Mean nearest-neighbour distance, formation energy and density for a set of crystals of space group P-62m

For 9 crystals of space group P-62m, the mean nearest-neighbour distance, formation energy and density below were calculated with SevenNet-0 in SevenNet 0.13.0. The mean atomic mass needs no calculation of the crystal. The formula gives it.

<table>
<tr><th>crystal</th><th>mean nearest-neighbour distance (Å)</th><th>formation energy (eV/atom)</th><th>density (g/cm³)</th><th>mean atomic mass (u)</th></tr>
<tr><td>CeCdPd</td><td>2.93</td><td>-0.5921</td><td>8.6</td><td>119.6</td></tr>
<tr><td>Zr6FeTe2</td><td>2.83</td><td>-0.5493</td><td>7.4</td><td>95.4</td></tr>
<tr><td>Zr2P</td><td>2.74</td><td>-1.0383</td><td>6.3</td><td>71.1</td></tr>
<tr><td>ScRhGe</td><td>2.63</td><td>-1.0263</td><td>7.3</td><td>73.5</td></tr>
<tr><td>HfRhGe</td><td>2.63</td><td>-0.8861</td><td>11.8</td><td>118.0</td></tr>
<tr><td>ScCuGe</td><td>2.61</td><td>-0.6876</td><td>6.1</td><td>60.4</td></tr>
<tr><td>ZrMoP</td><td>2.60</td><td>-1.0337</td><td>7.5</td><td>72.7</td></tr>
<tr><td>Ti2P</td><td>2.52</td><td>-1.1479</td><td>4.8</td><td>42.2</td></tr>
<tr><td>V10Si3Pb3</td><td>2.47</td><td>0.1201</td><td>8.0</td><td>76.0</td></tr>
</table>

The highest formation energy belongs to V10Si3Pb3, at 0.1201 eV/atom, and the lowest formation energy to Ti2P, at -1.1479 eV/atom. As a tendency, the mean atomic mass is higher where the formation energy is higher. An exception: ScCuGe has a higher formation energy than ScRhGe (-0.6876 eV/atom against -1.0263 eV/atom), and still its mean atomic mass of 60.4 u is lower than that of ScRhGe, 73.5 u. Split the table: 3 crystals contain phosphorus, with a mean formation energy of -1.0733 eV/atom. The others average -0.6036 eV/atom.